**Table of Debye temperature and mean nearest-neighbour distance for crystals of three elements**

We calculated the Debye temperature and mean nearest-neighbour distance of 17 crystals of three elements with SevenNet-0. The calculations were run in SevenNet, and the results are collected in the table below.

```
crystal               elastic Debye temperature (K)  mean nearest-neighbour distance (Å)
NaMg4Sc (F-43m)                              313.37                                 3.16
HfVO4 (R-3m)                                 495.38                                 2.09
Hf2GeO6 (P-3m1)                              471.18                                 2.09
AlRhRu (Pmmm)                                284.17                                 2.55
NbCo10Mo (R-3)                               357.00                                 2.50
KMnS2 (C2/c)                                 124.61                                 2.46
TiMoC (R3m)                                  495.26                                 2.11
Al5Ni4Cu (C2/m)                              404.99                                 2.41
V3MoO8 (Cm)                                  397.43                                 1.89
VNiSi (half-Heusler)                         374.08                                 2.37
Ca6TiO8 (Fm-3m)                              595.21                                 2.22
NbCo4W (F-43m)                               338.32                                 2.50
NbSiC2 (P-4m2)                               464.22                                 1.96
HfPtBi (I4mm)                                149.07                                 2.90
Mn2NiIr (C2/m)                               350.34                                 2.48
Hg6TeSe5 (P3m1)                              108.54                                 2.72
Zr3NiSi4 (Pm)                                406.37                                 2.48
```

The highest Debye temperature in the table belongs to Ca6TiO8 (595.21 K). The lowest Debye temperature belongs to Hg6TeSe5 (108.54 K). Broadly, the mean nearest-neighbour distance moves against the Debye temperature: a higher Debye temperature mostly goes with a smaller mean nearest-neighbour distance. Compare Ca6TiO8 with V3MoO8: the Debye temperature of Ca6TiO8 is higher (595.21 K against 397.43 K), while its mean nearest-neighbour distance is larger (2.22 Å against 1.89 Å). This runs against the tendency. The same departure from the tendency also appears for NbCo10Mo and KMnS2: the Debye temperature of NbCo10Mo is higher (357.00 K versus 124.61 K), but its mean nearest-neighbour distance is larger, at 2.50 Å compared with 2.46 Å.